Here we summarize PBEsol calculations in the unnamed code of the change in volume per atom, density of states near the Fermi level and distance to the site's neighbours for 14 point defects in crystals that contain palladium.

```
crystal       crystal structure                      defect  change in volume (%)  DOS within 0.4 eV of the Fermi level (states/eV per atom)  mean distance to neighbours (Å)
Pd2Ge                     P-62m  Ga-doped, cell of 27 atoms                   0.0                                                       0.27                            2.620
Ni3PdSi4                     Pm                    16.7% Zn                   3.3                                                       0.33                            2.592
Fe3Ni4Pd3Pt2               P2/m                    12.5% Cu                   0.2                                                       0.92                            2.620
PdTe2                 CdI2 type                     5.56% I                   0.6                                                       0.49                            2.766
CuPd2Sn                  P4/mmm                    12.5% Pb                   0.7                                                       0.41                            2.814
FePd3                Cu3Au type  Mn-doped, cell of 32 atoms                   0.3                                                       0.96                            2.723
Ni5Pd3                       Pm                    16.7% Co                  -2.4                                                       1.57                            2.595
PdPt2                    I4/mmm  Ni-doped, cell of 27 atoms                  -0.9                                                       1.56                            2.719
Ti2Pd                    I4/mmm  Nb-doped, cell of 27 atoms                   0.6                                                       0.80                            2.926
MnPd                  CsCl type  Ag-doped, cell of 32 atoms                   0.7                                                       0.67                            2.683
PdSe2                      Pa-3  Sb-doped, cell of 24 atoms                   1.1                                                       0.55                            2.629
LuInPd                    P-62m                    16.7% Sn                  -0.3                                                       0.51                            2.751
Co2NiPdGe4                   Pm                      25% Cu                   1.3                                                       0.36                            2.443
Cu3Pd                Cu3Au type                    8.33% Au                   3.1                                                       0.38                            2.654
```

The distance to the site's neighbours spans from 2.443 Å for Co2NiPdGe4 with 25% Cu to 2.926 Å for Nb-doped Ti2Pd. Knowing the distance to the site's neighbours of a crystal here tells you little about its density of states near the Fermi level. If we split the table, the 4 crystals that contain nickel come to a mean distance to the site's neighbours of 2.562 Å, compared with 2.728 Å for the remaining ones.